Results for bulk modulus, density and minimum optical phonon frequency of crystals of space group Pnma

For 14 crystals of space group Pnma, the bulk modulus, density and minimum optical phonon frequency were calculated with PET-OMAD-S in UPET, and the results are collected in the following table. The mean atomic mass given in the table is not a result of the calculations but follows directly from the formula.

\begin{tabular}{lrrrr}
\hline
crystal & bulk modulus (GPa) & density (g/cm³) & min. optical phonon at Γ (cm⁻¹) & mean atomic mass (u) \\
\hline
Mg3PN & 92 & 2.71 & 53 & 23.58 \\
CaF2 & 76 & 3.55 & 84 & 26.02 \\
TiSi & 145 & 4.35 & 172 & 37.98 \\
TiCoSi & 178 & 5.91 & 127 & 44.96 \\
ZrNiSi & 160 & 6.75 & 125 & 59.33 \\
ZrSi & 133 & 5.73 & 145 & 59.65 \\
ScPdSi & 130 & 6.18 & 102 & 59.82 \\
MoP & 202 & 7.44 & 176 & 63.46 \\
PdSi & 158 & 7.69 & 93 & 67.25 \\
Sr2Si & 29 & 3.53 & 65 & 67.78 \\
ZrPdSi & 156 & 7.78 & 113 & 75.24 \\
Ta2P3 & 165 & 9.73 & 43 & 90.96 \\
HfRuSi & 187 & 11.01 & 88 & 102.55 \\
HfPtSi & 187 & 14.09 & 79 & 133.89 \\
\hline
\end{tabular}

In general, a higher bulk modulus is accompanied by a higher density, although the relation is not strict. The tendency does not hold for TiCoSi and ZrPdSi. Here TiCoSi has the higher bulk modulus (178 GPa, against 156 GPa for ZrPdSi), but its density, 5.91 g/cm³, is lower than the 7.78 g/cm³ found for ZrPdSi. At one end of the range lies MoP, with a bulk modulus of 202 GPa, and at the other end lies Sr2Si, with a bulk modulus of 29 GPa.